Silver-doped crystals and their calculated change in volume per atom and substitution energy

The table below lists the change in volume per atom and substitution energy of 7 silver-doped crystals, all calculated with PET-OMat-S in UPET 0.3.1.

```
crystal    crystal structure                      defect  change in volume (%)  substitution energy (eV)
TiTa2NbC4                R3m  Ag-doped, cell of 32 atoms                  1.63                       6.7
MgSiP2                 I-42d  Ag-doped, cell of 40 atoms                 -0.20                       1.5
TaNbRu6               P4/mmm  Ag-doped, cell of 32 atoms                  0.64                       0.9
FePt3                 P4/mmm  Ag-doped, cell of 32 atoms                  0.34                       0.7
CuPt7                  Fm-3m  Ag-doped, cell of 32 atoms                  0.96                       0.5
SrCu2Sb2                Cmme  Ag-doped, cell of 30 atoms                  1.61                       0.1
CuAu4                   R-3m  Ag-doped, cell of 35 atoms                 -0.04                      -0.2
```

No consistent trend links the substitution energy to the change in volume per atom in these data. The largest change in volume per atom in the table belongs to Ag-doped TiTa2NbC4, at 1.63 %, while Ag-doped MgSiP2 has the smallest, at -0.20 %. The defects here carry no charge, and their energies assume exchange of atoms with the pure elements.